What follows is a table of 6 crystals of space group Fmm2 that contain chlorine with their lattice parameter a, lattice parameter b and formation energy. None of the values is measured. All were calculated at the PET-MAD-S 1.6 level using UPET.

| crystal | a (Å) | b (Å) | formation energy (eV/atom) |
|---|---|---|---|
| Cs2TeI3Cl3 | 11.24 | 11.196 | -1.3129 |
| Cd3Br3ClF2 | 8.44 | 10.975 | -1.4781 |
| Rb2InAgBr3Cl3 | 10.42 | 10.987 | -1.5379 |
| Cd3BrCl3F2 | 8.43 | 11.086 | -1.5496 |
| Cs2PtCl3F3 | 9.15 | 10.488 | -1.9540 |
| LuYCl3F3 | 8.49 | 10.486 | -3.4700 |

Of all the crystals listed, Cs2TeI3Cl3 has the highest formation energy (-1.3129 eV/atom) and LuYCl3F3 the lowest (-3.4700 eV/atom). The lattice parameter b and the formation energy tend to move together. A larger lattice parameter b usually comes with a higher formation energy, but not in every case. Cd3BrCl3F2 does not fit this tendency: its lattice parameter b is larger than that of Cd3Br3ClF2 (11.086 Å against 10.975 Å), yet its formation energy is lower (-1.5496 eV/atom against -1.4781 eV/atom).